The table lists the volume per atom and formation energy of 9 crystals that contain bismuth, calculated with PBE in GPAW 26.7.0.

```
crystal	structure	volume per atom (Å³)	formation energy (eV/atom)
Pb2Bi	P6/mmm	31.82	0.102
Au7Pd3Sn2Bi3	P3m1	22.62	-0.091
Na2LiBi3S6	C2/m	23.56	-0.751
K6BiSbS8	Cm	30.87	-0.846
Sr3BiAs	Pm-3m	40.69	-0.882
RbBiO2	R-3m	19.16	-1.216
K4BiAsO5	Amm2	22.65	-1.341
K2NbBiO6	Fm-3m	13.93	-1.809
BiVO4	I4_1/amd	14.75	-1.931
```

The largest volume per atom in the set belonged to Sr3BiAs, at 40.69 Å³, while K2NbBiO6 had the smallest volume per atom, at 13.93 Å³. When the crystals were compared pairwise, the one with the higher formation energy usually also had the larger volume per atom. The trend was broken by Au7Pd3Sn2Bi3 and Sr3BiAs: although the formation energy was higher for Au7Pd3Sn2Bi3 (-0.091 eV/atom) than for Sr3BiAs (-0.882 eV/atom), the volume per atom of Au7Pd3Sn2Bi3 was smaller, at 22.62 Å³ against 40.69 Å³. The mean volume per atom was 17.62 Å³ among the 4 crystals that contain oxygen and 29.91 Å³ among those that did not.